For 14 crystals of space group Imm2 that contain phosphorus, the band gaps were calculated with HSE06 using VASP, and the results are given in the following table. Before these calculations, the structures had been relaxed using PBE. The mean atomic mass did not come from the calculations. It was obtained directly from the formula of each crystal.

| crystal | mean atomic mass (u) | band gap (eV) |
|---|---|---|
| AlGa2P3 | 43.23 | 2.360 |
| Al2GaAs2P | 50.75 | 2.194 |
| Al3As2P | 43.63 | 2.156 |
| TiSnP2N6 | 31.26 | 2.111 |
| Al2InAs2P | 58.27 | 1.948 |
| Al3SbAsP | 51.43 | 1.800 |
| Al5SbAs3P | 51.24 | 1.792 |
| AlIn2AsP2 | 65.58 | 1.680 |
| GaIn2P3 | 65.38 | 1.527 |
| Ga3As2P | 65.00 | 1.526 |
| AlIn4AsP4 | 68.51 | 1.335 |
| Ga3SbP2 | 65.48 | 1.321 |
| Ga2InAs2P | 72.51 | 1.094 |
| GaIn4AsP4 | 72.78 | 1.054 |

Of the crystals in the table, AlGa2P3 had the largest band gap, at 2.360 eV, and GaIn4AsP4 the smallest, at 1.054 eV. Crystals with a larger band gap tended to have a lower mean atomic mass. One exception was Al2GaAs2P, whose band gap of 2.194 eV was larger than the 2.111 eV of TiSnP2N6, while its mean atomic mass, 50.75 u, was higher than that of TiSnP2N6, 31.26 u. A mean band gap of 1.908 eV was found for the 8 crystals that contain aluminium, against 1.439 eV for the rest.